Calculated maximum atomic spin moment and defect formation energy of point defects in crystals that contain arsenic

The 6 point defects in crystals that contain arsenic in the table below were treated with PBEsol in GPAW, and their calculated maximum atomic spin moment and defect formation energy are listed.

| crystal | crystal structure | defect | max. spin moment of an atom (μB) | defect formation energy (eV) |
|---|---|---|---|---|
| LiMnAs | P4/nmm | As-on-Mn antisite, cell of 24 atoms | 3.32 | 1.62 |
| Al3AsP2 | P3m1 | P interstitial, −1.2% biaxial strain in the (0001) plane, cell of 25 atoms | 0.21 | 3.21 |
| InAs | wurtzite | In vacancy, cell of 35 atoms | 0.04 | 2.93 |
| SrCo2As2 | I4/mmm | Co vacancy, cell of 24 atoms | 0.58 | 0.42 |
| In2AsP | R3m | P interstitial, cell of 29 atoms | 0.12 | 2.46 |
| Al2AsP | R3m | P vacancy, −1% biaxial strain in the (0001) plane, cell of 27 atoms | 0.05 | 4.20 |

Of the crystals considered, the P vacancy in Al2AsP has the highest defect formation energy, at 4.20 eV, whereas the Co vacancy in SrCo2As2, at 0.42 eV, has the lowest. Broadly speaking, the defect formation energy and the maximum atomic spin moment move in opposite directions: where the former is higher, the latter is usually smaller. The comparison of the As-on-Mn antisite in LiMnAs with the Co vacancy in SrCo2As2 runs counter to this trend. Although the As-on-Mn antisite in LiMnAs has the higher defect formation energy of the two (1.62 eV against 0.42 eV), its maximum atomic spin moment is larger (3.32 μB against 0.58 μB). Averaged over the 3 crystals that contain phosphorus, the defect formation energy is 3.29 eV. For the other crystals the mean is 1.66 eV. In each case the defect carries no charge, and the energy is referenced to exchange of atoms with the pure elements.